## Computed density and mean nearest-neighbour distance of selected crystals that contain cadmium

Table contents: density and mean nearest-neighbour distance of 14 crystals that contain cadmium, from SevenNet-l3i5 calculations performed with SevenNet.

| crystal | structure | density (g/cm³) | mean nearest-neighbour distance (Å) |
|---|---|---|---|
| Cd4Te3Se | Pm | 5.4 | 2.79 |
| ZnCdSe2 | R3m | 5.2 | 2.54 |
| Cd2SnF6 | I4/mmm | 5.7 | 2.41 |
| BaCdSb2 | I4/mmm | 6.2 | 3.21 |
| V2CdGeO6 | R3 | 5.2 | 1.92 |
| Zn3CdO4 | Amm2 | 5.5 | 2.01 |
| ZrCdCu2Se4 | I-42m | 5.3 | 2.51 |
| Zn5CdO6 | P-4m2 | 5.7 | 2.02 |
| CdO | P4_2/mnm | 6.0 | 2.20 |
| MgCdS2 | P3m1 | 3.4 | 2.50 |
| Cd3TeC | Pmmm | 6.6 | 2.48 |
| Cd5HgSe3S3 | P3m1 | 5.4 | 2.61 |
| CdAg2SnS4 | Ama2 | 4.7 | 2.48 |
| CdSnO3 | Pnma | 7.3 | 2.13 |

Mean nearest-neighbour distance varies independently of density across the listed crystals, as far as the table shows. Averaged over the 3 crystals that contain sulfur, the density is 4.5 g/cm³. The other crystals average 5.8 g/cm³. Despite similar density (5.2 g/cm³ for V2CdGeO6, 5.3 g/cm³ for ZrCdCu2Se4), the mean nearest-neighbour distance differs markedly: 1.92 Å against 2.51 Å.